Calculated electron affinity, band gap and surface energy of films that contain silver

For 7 films that contain silver, the table gives the electron affinity, band gap and surface energy, as calculated with PBE in GPAW with local orbitals.

| crystal | crystal structure | film | electron affinity (eV) | band gap (eV) | surface energy (J/m²) |
|---|---|---|---|---|---|
| TlAgSe(010) | Pnma | 4.7 Å | 2.93 | 0.95 | 0.229 |
| Li3AgBrCl3(100) | I4mm | 7.8 Å | 3.00 | 2.71 | 0.202 |
| CuAgCl2(11-20) | P3m1 | 7.9 Å | 4.00 | 1.27 | 0.125 |
| AlAgSeS(010) | Cc | 12.5 Å | 4.05 | 1.67 | 0.379 |
| AgSbTeSe(11-20) | P3m1 | 8.5 Å | 4.24 | 0.86 | 0.279 |
| AgBr(001) | rock salt | 11.7 Å | 4.58 | 0.92 | 0.164 |
| AgIO4(110) | I-42m | 7.4 Å | 5.91 | 0.63 | 0.198 |

Band gap: maximum 2.71 eV (Li3AgBrCl3(100)), minimum 0.63 eV (AgIO4(110)). The band gap tends to be smaller where the electron affinity is larger. AlAgSeS(010) and TlAgSe(010) go against this. AlAgSeS(010) has the larger electron affinity (4.05 eV against 2.93 eV), yet its band gap is larger: 1.67 eV against 0.95 eV.